Crystals that contain carbon and their elastic constant C13, formation energy and minimum optical phonon frequency

Below, 15 crystals that contain carbon are listed together with their elastic constant C13, formation energy and minimum optical phonon frequency. All values were computed in MACE with MACE-MPA-0.

```
crystal              C13 (GPa)  formation energy (eV/atom)  min. optical phonon at Γ (cm⁻¹)
ZrAlSiC (P4/mmm)          42.1                        0.17                           -277.4
SrZrCO (P3m1)             73.4                       -1.49                             91.2
LaScCO (R3m)              74.2                       -1.67                            127.8
V3Ge2Sn2C3 (P3m1)         78.3                        0.51                             30.7
SiSnC4 (P3m1)             80.1                        0.83                             19.1
Si6GeSn2C7 (P3m1)         91.7                        0.19                             39.9
HfSi4Ge2C3 (I-4m2)        93.3                        0.11                             50.6
Zr2BC (P4/mmm)            99.1                       -0.61                            165.6
HfVCN (P4/mmm)           101.9                       -0.94                             99.4
MgTiCo6C2 (P4/mmm)       112.5                       -0.18                            101.0
Zr3CN2 (I4/mmm)          118.9                       -1.52                            145.4
NbCrAlC (P6_3mc)         119.1                       -0.34                             83.1
Ga2Fe3Mo3C2 (P-4m2)      146.0                        0.02                             74.8
Ti4VCN4 (R3m)            163.7                       -1.49                            113.7
TiMoC (P3m1)             168.7                       -0.52                            149.8
```

- Among these crystals, Zr2BC has the highest minimum optical phonon frequency (165.6 cm⁻¹) and ZrAlSiC the lowest minimum optical phonon frequency (-277.4 cm⁻¹).
- A higher minimum optical phonon frequency is, for most entries, accompanied by a lower formation energy.
- The trend does not hold for TiMoC and SrZrCO. Although the minimum optical phonon frequency of TiMoC, 149.8 cm⁻¹, is higher than that of SrZrCO, 91.2 cm⁻¹, the formation energy of TiMoC (-0.52 eV/atom) is higher than that of SrZrCO (-1.49 eV/atom).
- For the crystals that contain silicon, 4 in number, the minimum optical phonon frequency averages -41.9 cm⁻¹. The others average 107.5 cm⁻¹.

In the table, negative phonon frequencies stand for imaginary frequencies. Where they occur, the structure is not stable in the given form.